### The density, formation energy and volume per atom of crystals that contain silicon compared

Consider the 15 crystals that contain silicon in the table below, whose density, formation energy and volume per atom have been obtained from PBEsol calculations run in VASP. Note that the column for the mean atomic mass comes from the formula alone and not from the calculations.

| crystal | structure | density (g/cm³) | mean atomic mass (u) | formation energy (eV/atom) | volume per atom (Å³) |
|---|---|---|---|---|---|
| SiGe2Sb4 | P2_1/m | 4.911 | 94.3 | 0.3082 | 31.90 |
| Si7Sn | Cmm2 | 2.868 | 39.4 | 0.1578 | 22.82 |
| Hf2Si2PI | P4mm | 8.448 | 95.2 | −0.7252 | 18.71 |
| Hf6SiSnB | P-6 | 12.299 | 136.5 | −0.5535 | 18.43 |
| ZrHfTi2Si8 | Cm | 5.431 | 49.2 | −0.6829 | 15.04 |
| Pd4Si3Ge | P2_1/m | 8.134 | 72.8 | −0.5950 | 14.87 |
| TiNi2RuSi8 | Cmmm | 4.833 | 40.9 | −0.3900 | 14.06 |
| TiVSi2Ge2 | C2 | 5.949 | 50.0 | −0.4713 | 13.97 |
| NbMoSi4 | Cmme | 5.995 | 50.2 | −0.5719 | 13.90 |
| Ni3PtSi8 | Cmmm | 5.967 | 49.7 | −0.4429 | 13.82 |
| VSi5SnC5 | Cm | 4.308 | 30.8 | 0.1920 | 11.89 |
| NbSiC2 | P-3m1 | 5.200 | 36.3 | 0.1332 | 11.58 |
| Ti3V3Si2C4 | P3m1 | 5.057 | 33.4 | −0.7631 | 10.96 |
| TiNi5Si2B | Amm2 | 7.090 | 45.4 | −0.5123 | 10.63 |
| ZnSiN2 | P-6m2 | 5.021 | 30.4 | −0.1144 | 10.04 |

Of all the crystals in the table, SiGe2Sb4 has the highest formation energy, 0.3082 eV/atom, and Ti3V3Si2C4 the lowest, −0.7631 eV/atom. If we order the crystals by density, the formation energy mostly decreases along the list, so a higher density tends to come with a lower formation energy. A case that runs against it is TiNi5Si2B, whose density of 7.090 g/cm³ exceeds the 5.057 g/cm³ of Ti3V3Si2C4, while its formation energy of −0.5123 eV/atom is higher than the value for Ti3V3Si2C4, −0.7631 eV/atom. Compare Ti3V3Si2C4 and ZnSiN2. Their density is almost equal (5.057 g/cm³ and 5.021 g/cm³), while the formation energy is −0.7631 eV/atom for the first and −0.1144 eV/atom for the second.